Calculated lattice parameter a, formation energy and density for crystals of space group R3m that contain carbon

Calculations with r2SCAN+rVV10 in VASP 6.6.1 give the lattice parameter a, formation energy and density of 15 crystals of space group R3m that contain carbon. The table collects the results. The mean atomic mass in the table was not computed. It is fixed by the chemical formula.

```
crystal      a (Å)  mean atomic mass (u)  formation energy (eV/atom)  density (g/cm³)
TiWC         3.003                 81.24                      −0.416             10.8
Ga2CS        3.474                 45.88                      −0.193              4.8
Si7GeC6      3.053                 24.38                      −0.142              3.4
HfSi4Ge2C3   3.059                 47.21                       0.041              5.6
Si7Ge2C5     3.026                 28.71                       0.061              3.6
In2CS        3.804                 68.43                       0.082              5.5
HfSnPbC      3.472                129.10                       0.166              9.3
HfSiSnC      3.138                 84.32                       0.225              8.2
NbSnPbC      3.382                107.71                       0.285              7.9
ZrSiC2       3.266                 35.83                       0.303              4.2
Si4Ge4Sn3C3  3.300                 56.79                       0.413              5.2
Si4Ge4Pb3C3  3.341                 75.75                       0.498              6.6
NbBiC2       3.484                 81.48                       0.714              7.0
GeSn4C3      3.718                 72.94                       0.716              6.5
Ge2C3        2.871                 36.26                       0.791              5.4
```

In this table, the lattice parameter a and the formation energy show no clear relation. Compare Ga2CS and NbBiC2. Their lattice parameter a is nearly the same, 3.474 Å and 3.484 Å. Their formation energy, however, differs clearly: −0.193 eV/atom and 0.714 eV/atom. The formation energy reaches its maximum for Ge2C3 and its minimum for TiWC. The two values are 0.791 eV/atom and −0.416 eV/atom.